## Elastic constant C12 and longitudinal speed of sound across crystals of four elements

Here we have 14 crystals of four elements. For each one, the elastic constant C12 and longitudinal speed of sound were calculated with PBEsol+D3 in SIESTA.

| crystal | C12 (GPa) | longitudinal speed of sound (km/s) |
|---|---|---|
| MgGaInSe4 (R3m) | 40.6 | 3.61 |
| Mg2HgTe2Se (I-4m2) | 34.4 | 3.30 |
| AlInBiP (P3m1) | 41.9 | 3.92 |
| Al3SbAsP (P3m1) | 43.5 | 5.76 |
| AlGaIn2O6 (P-6m2) | 149.6 | 6.86 |
| AlInSbP (P3m1) | 43.7 | 4.69 |
| SiBPN4 (R3) | 111.5 | 11.12 |
| CdHgSeS (P3m1) | 68.2 | 3.62 |
| Sr2Au2AsP (P-6m2) | 62.3 | 3.78 |
| CsNaGeF6 (F-43m) | 26.6 | 3.90 |
| Li2CdSnS4 (I-42m) | 48.6 | 4.31 |
| MgCd3Se2S2 (P3m1) | 58.4 | 4.11 |
| Cd2HgTe2Se (I-4m2) | 36.0 | 3.21 |
| ZnIn2SnO6 (R3) | 148.8 | 5.89 |

Now compare the elastic constant C12 with the longitudinal speed of sound. Crystals whose elastic constant C12 is higher mostly have a higher longitudinal speed of sound too. This is a tendency, not a strict rule. Compare CdHgSeS with Al3SbAsP. The elastic constant C12 is 68.2 GPa for CdHgSeS and 43.5 GPa for Al3SbAsP. The longitudinal speed of sound is 3.62 km/s for CdHgSeS and 5.76 km/s for Al3SbAsP. So here the trend breaks, since the longitudinal speed of sound of CdHgSeS is lower. One more exception involves MgGaInSe4 and CsNaGeF6. On elastic constant C12, MgGaInSe4 is ahead with the higher value: 40.6 GPa against 26.6 GPa. On longitudinal speed of sound, though, MgGaInSe4 comes out lower: 3.61 km/s against 3.90 km/s. AlGaIn2O6 has the highest elastic constant C12 here, 149.6 GPa. CsNaGeF6 has the lowest, 26.6 GPa.